Calculations with PET-OMat-S in UPET gave the distance to the site's neighbours and substitution energy shown here. The set covers 10 tin-doped crystals that contain oxygen.

| crystal | crystal structure | defect | mean distance to neighbours (Å) | substitution energy (eV) |
|---|---|---|---|---|
| Cu2O | Pn-3m | Sn-doped, cell of 24 atoms | 2.298 | 0.10 |
| AlBi3O6 | R3 | Sn-doped, cell of 30 atoms | 2.149 | -0.14 |
| GaIn3O6 | R3 | Sn-doped, cell of 40 atoms | 2.138 | 0.30 |
| PbO2 | P4_2/mnm | Sn-doped, cell of 24 atoms | 2.117 | -2.31 |
| ScGaIn2O6 | R3 | Sn-doped, cell of 40 atoms | 2.111 | 0.91 |
| MgAl2O4 | R3m | Sn-doped, cell of 28 atoms | 2.109 | 4.66 |
| Al2GaInO6 | Cm | Sn-doped, cell of 40 atoms | 2.090 | 0.45 |
| ScAlMgO4 | R3m | Sn-doped, +0.5% biaxial strain in the (0001) plane, cell of 28 atoms | 2.058 | 5.40 |
| TaPO5 | C2/c | Sn-doped, cell of 28 atoms | 1.941 | 5.40 |
| SiO2 | P6_322 | Sn-doped, cell of 36 atoms | 1.936 | 4.72 |

Of all entries, Sn-doped Cu2O shows the largest distance to the site's neighbours, 2.298 Å. At the other end is Sn-doped SiO2, with 1.936 Å. In most cases, where the substitution energy is higher, the distance to the site's neighbours is smaller. Not all pairs follow the trend. Sn-doped Cu2O has a higher substitution energy than Sn-doped PbO2 (0.10 eV vs. -2.31 eV). Its distance to the site's neighbours is larger, though: 2.298 Å vs. 2.117 Å.

The defects are neutral. Their energies are for atoms exchanged with the pure elements.